# Calculated density, volume per atom and formation energy of crystals of two elements

The table lists the density, volume per atom and formation energy of 8 crystals of two elements, calculated with PET-OMAD-S in UPET.

```
crystal,structure,density (g/cm³),volume per atom (Å³),formation energy (eV/atom)
Rb3W,Fm-3m,4.6,39.67,2.0610
SbTe,P6_3/mmc,5.5,37.74,0.1919
Si5Ge3,P1,3.9,18.91,0.1249
HfTi3,P-6m2,7.4,18.02,0.0390
PdPt3,Cmmm,19.3,14.84,-0.0364
LiIr,WC type,12.6,13.13,-0.1768
SnS2,rutile,4.4,23.22,-0.2592
YN,NiAs type,5.8,14.64,-1.5181
```

The volume per atom ranges from 13.13 Å³ for LiIr to 39.67 Å³ for Rb3W. Where the volume per atom is larger, the formation energy tends to be higher as well.

Compare SnS2 and HfTi3: SnS2 has the larger volume per atom (23.22 Å³, 18.02 Å³), but the lower formation energy (-0.2592 eV/atom, 0.0390 eV/atom). A near-equal volume per atom (14.84 Å³ against 14.64 Å³) does not give PdPt3 and YN a similar formation energy. It is -0.0364 eV/atom for PdPt3 and -1.5181 eV/atom for YN.